Each row holds one of 14 films with (001) faces that contain oxygen. The columns give the minimum direct gap, surface energy and electron affinity, calculated with r2SCAN in GPAW.

```
crystal	crystal structure	film	minimum direct gap (eV)	surface energy (J/m²)	electron affinity (eV)
GeO2(001)	P4_12_12	10.8 Å	2.789	1.725	5.587
BiVO4(001)	I4_1/a	8.7 Å	2.246	0.498	5.219
CdO(001)	rock salt	14.1 Å	1.554	0.790	4.817
TiGeO4(001)	P2_1/c	9.8 Å	2.409	1.297	4.700
Ta2O5(001)	C2/c	5.4 Å	3.233	1.738	4.660
NaReO4(001)	I4_1/a	11.5 Å	3.820	0.246	4.582
NbInO4(001)	P2/c	5.1 Å	3.321	1.232	4.092
Ag4WO4(001)	I4/mmm	9.7 Å	1.681	0.303	3.743
CaMoO4(001)	I4_1/a	5.7 Å	3.983	0.530	3.676
HfTiO4(001)	C2/m	6.5 Å	3.880	0.666	3.219
YAsO4(001)	I4_1/a	11.1 Å	4.647	0.917	3.071
BaCuO2(001)	Cmcm	8.0 Å	0.831	0.637	2.867
Sr2PdO3(001)	Immm	19.1 Å	0.825	0.727	2.340
Hf2N2O(001)	C2/c	4.8 Å	1.165	2.285	1.884
```

The largest value of the electron affinity is 5.587 eV, for GeO2(001). The smallest is 1.884 eV, for Hf2N2O(001). These data show no clear dependence of the minimum direct gap on the electron affinity. Ag4WO4(001) and CaMoO4(001) agree closely in electron affinity, with 3.743 eV and 3.676 eV. They differ clearly in minimum direct gap, with 1.681 eV and 3.983 eV.